Volume per atom and lattice parameter b in a set of crystals of space group Pmmm that contain boron

The table below lists the volume per atom and lattice parameter b of 14 crystals of space group Pmmm that contain boron, as calculated with MACE-MPA-0 in MACE.

```
crystal  volume per atom (Å³)   b (Å)
VMnB4                   7.596  2.9841
VMoB4                   8.292  3.1433
VAlB4                   8.093  3.1510
ScCrB4                  8.648  3.2413
NbMoB4                  9.099  3.2652
ScVB4                   8.800  3.2777
TaMoB4                  9.004  3.2928
NbMnB4                  8.713  3.3178
HfMoB4                  9.371  3.3657
ScNbB4                  9.637  3.4324
ScTaB4                  9.538  3.4384
TaInB4                 10.239  3.7776
AgGeB4                 10.680  4.0858
InGeB4                 11.131  4.0883
```

As a rule, those crystals whose volume per atom is larger also have a lattice parameter b that is larger. Not every crystal fits. NbMoB4 has a larger volume per atom than NbMnB4 (9.099 Å³ against 8.713 Å³), but a smaller lattice parameter b (3.2652 Å against 3.3178 Å). No monotonic trend in the volume per atom appears down the group in the series VMoB4 8.292 Å³, NbMoB4 9.099 Å³, TaMoB4 9.004 Å³.